### Computed maximum shift of a host atom, outward shift of the neighbours and density of states near the Fermi level for point defects in crystals that contain gold

I calculated the maximum shift of a host atom, outward shift of the neighbours and density of states near the Fermi level of 7 point defects in crystals that contain gold with PBEsol in VASP 6.6.1, and the table below lists the results.

```
crystal     crystal structure                               defect  max. shift of a host atom (Å)  mean outward shift of neighbours (Å)  DOS within 0.4 eV of the Fermi level (states/eV per atom)
Li2AlAuAs2                R3m  Au-on-Al antisite, cell of 24 atoms                          0.240                                  0.07                                                       0.18
Y2CuAuSb4               P-4m2   Cu-on-Y antisite, cell of 32 atoms                          0.232                                 -0.01                                                       0.35
Au3Pt              Cu3Au type         Au vacancy, cell of 31 atoms                          0.085                                 -0.05                                                       0.49
Ba2AuPtAs2              P-6m2  Au-on-Pt antisite, cell of 24 atoms                          0.074                                  0.07                                                       0.27
Ag2AuSn                P4/mmm         Au vacancy, cell of 31 atoms                          0.067                                 -0.03                                                       0.32
MnAu                CsCl type  Mn-on-Au antisite, cell of 32 atoms                          0.053                                 -0.01                                                       0.68
Ti3Au                   Pm-3n  Ti-on-Au antisite, cell of 32 atoms                          0.034                                  0.00                                                       1.21
```

The maximum shift of a host atom and the density of states near the Fermi level tend to move in opposite directions in this table, although a few rows break the pattern. The Cu-on-Y antisite in Y2CuAuSb4 and the Au-on-Pt antisite in Ba2AuPtAs2 do not fit the trend: maximum shift of a host atom 0.232 Å against 0.074 Å, yet density of states near the Fermi level 0.35 states/eV per atom against 0.27 states/eV per atom, so the density of states near the Fermi level of the Cu-on-Y antisite in Y2CuAuSb4 is higher. The Au vacancy in Au3Pt and the Au vacancy in Ag2AuSn likewise do not fit. I get a larger maximum shift of a host atom for the Au vacancy in Au3Pt (0.085 Å) than for the Au vacancy in Ag2AuSn (0.067 Å), and still the density of states near the Fermi level of the Au vacancy in Au3Pt (0.49 states/eV per atom) is higher than that of the Au vacancy in Ag2AuSn (0.32 states/eV per atom). Of all rows, the Au-on-Al antisite in Li2AlAuAs2 shows the largest maximum shift of a host atom, at 0.240 Å. The smallest maximum shift of a host atom belongs to the Ti-on-Au antisite in Ti3Au, at 0.034 Å.